## Calculated formation energy, minimum direct gap and density of crystals that contain zinc

The table lists the formation energy, minimum direct gap and density of 15 crystals that contain zinc, which we calculate with PBE in VASP 6.6.1. The results do not reveal which of these crystals can be produced. Several of them remain purely theoretical.

| crystal | formation energy (eV/atom) | minimum direct gap (eV) | density (g/cm³) |
|---|---|---|---|
| Mg5Zn3S8 (R3m) | -1.0111 | 1.0 | 3.390 |
| ZnBe5O6 (Cm) | -2.4671 | 4.1 | 3.652 |
| Zn2SnO3 (Imm2) | -1.2230 | 0.4 | 5.681 |
| Mg3ZnO4 (I4/mmm) | -2.3753 | 3.4 | 4.309 |
| Mg5Zn3SeS7 (P3m1) | -1.1533 | 2.0 | 2.877 |
| MgZn3Cd2O6 (R3) | -1.4715 | 0.7 | 5.433 |
| Mg2Zn2SeS3 (Amm2) | -1.0590 | 2.1 | 3.275 |
| CaZn3Cd2O6 (P3m1) | -1.4682 | 0.5 | 5.205 |
| Zn3CdO4 (P-4m2) | -1.3085 | 0.2 | 5.754 |
| ZnPbS2 (R-3m) | -0.4598 | 0.9 | 6.520 |
| Zn2CdO3 (C2) | -1.2669 | 0.2 | 5.839 |
| MgZn2CdO4 (R3m) | -1.5964 | 0.5 | 5.133 |
| Zn3CdTe2SeS (Cm) | -0.5438 | 0.7 | 5.178 |
| MgZn2Cd2Te5 (R3m) | -0.5262 | 0.8 | 5.088 |
| ZnSnPb6Te8 (P2/m) | -0.3454 | 0.6 | 7.557 |

A higher density largely goes together with a smaller minimum direct gap, though not for every pair of crystals. The tendency does not hold for ZnPbS2 and MgZn2CdO4. With a density of 6.520 g/cm³, ZnPbS2 exceeds MgZn2CdO4 (5.133 g/cm³) in this respect, but its minimum direct gap of 0.9 eV is larger than that of MgZn2CdO4, which is 0.5 eV. The mean density is 3.777 g/cm³ among the 3 crystals that contain selenium and 5.297 g/cm³ among the others.